The minimum optical phonon frequency, formation energy and volume per atom of 14 crystals that contain phosphorus follow, all computed in SevenNet with SevenNet-0.

| crystal | structure | min. optical phonon at Γ (cm⁻¹) | formation energy (eV/atom) | volume per atom (Å³) |
|---|---|---|---|---|
| LiLaSnP2 | Pmmm | −74 | −0.7355 | 21.80 |
| In2CuPSe2 | I-4m2 | 48 | −0.3803 | 25.70 |
| Al3Ga2As2P3 | Cm | 75 | −0.5221 | 21.81 |
| K3PBr6 | Fm-3m | −39 | −1.1816 | 37.07 |
| In3As2P | Imm2 | 57 | −0.2235 | 28.34 |
| LiIr6P4 | P-6m2 | −32 | −0.5012 | 14.36 |
| TaNbP2 | Imm2 | 110 | −0.9252 | 16.07 |
| PdPtPI | P3m1 | −33 | −0.2762 | 19.89 |
| Ga6Sb2AsP3 | Pm | 41 | −0.2802 | 23.78 |
| NbAsP | Cm | 45 | −0.5857 | 17.64 |
| Ta5P6 | P6_3/mcm | −42 | −0.8155 | 16.75 |
| Al4GaP5 | I-4 | 121 | −0.6092 | 20.87 |
| ScBP2 | Amm2 | −427 | −0.4485 | 15.61 |
| Y2TaP3O | Immm | 42 | −1.4149 | 20.26 |

Sorted by volume per atom, the crystals show no clear pattern in minimum optical phonon frequency. The minimum optical phonon frequency ranges from −427 cm⁻¹ for ScBP2 to 121 cm⁻¹ for Al4GaP5.

A negative value in the table stands for an imaginary frequency. Any imaginary frequency shows that the structure is not stable in this form.